Computed density and lattice parameter c of crystals of space group C2/m that contain fluorine

We calculated the density and lattice parameter c of 6 crystals of space group C2/m that contain fluorine with PET-MAD-S 1.6+D3(BJ) in UPET 0.3.1. The table reports the results.

| crystal | density (g/cm³) | c (Å) |
|---|---|---|
| Ti3Br4Cl2F6 | 3.017 | 5.51 |
| Rb5KF6 | 3.772 | 6.79 |
| RbK5F6 | 2.869 | 6.54 |
| BaSrCa4F12 | 3.827 | 6.91 |
| Ti3Br2Cl4F6 | 2.667 | 5.50 |
| Li4AgF5 | 4.036 | 7.93 |

The density is highest for Li4AgF5 (4.036 g/cm³). It is lowest for Ti3Br2Cl4F6 (2.667 g/cm³). Where the lattice parameter c is larger, the density is usually higher too. RbK5F6 and Ti3Br4Cl2F6 form an exception. The lattice parameter c of RbK5F6 (6.54 Å) is larger than that of Ti3Br4Cl2F6 (5.51 Å). Even so, the density of RbK5F6 (2.869 g/cm³) is lower than that of Ti3Br4Cl2F6 (3.017 g/cm³).